For 15 crystals that contain antimony I computed the density of states near the Fermi level and volume per atom using r2SCAN as implemented in VASP. The values are collected below.

```
crystal    structure  DOS within 0.2 eV of the Fermi level (states/eV per atom)  volume per atom (Å³)
Cu3SbSe4       I-42m                                                        0.3                  22.6
NiSb        P6_3/mmc                                                        0.7                  20.8
InB2Sb3         Imm2                                                        0.1                  22.9
In3Sb2P       I4/mmm                                                        0.6                  25.9
Mg6PdSb         Amm2                                                        0.4                  20.9
Cu2Sb         P4/nmm                                                        0.3                  16.2
Ga2BSb2As       Imm2                                                        0.1                  23.1
Al3BSb4         Pmm2                                                        0.3                  26.8
Li2PtSb        F-43m                                                        0.3                  15.7
SrAg4Sb2        R-3m                                                        0.1                  23.6
In3Sb2N         P3m1                                                        0.2                  28.1
AuSb2       fluorite                                                        0.3                  26.6
InB4Sb5           Cm                                                        0.1                  20.9
Cr3NiSb4       P-3m1                                                        0.3                  20.3
Ga3InSbN3         Cm                                                        0.2                  18.7
```

As far as I can tell, the density of states near the Fermi level and the volume per atom vary independently in this table. The largest volume per atom here belongs to In3Sb2N, at 28.1 Å³. At the other end is Li2PtSb, with 15.7 Å³.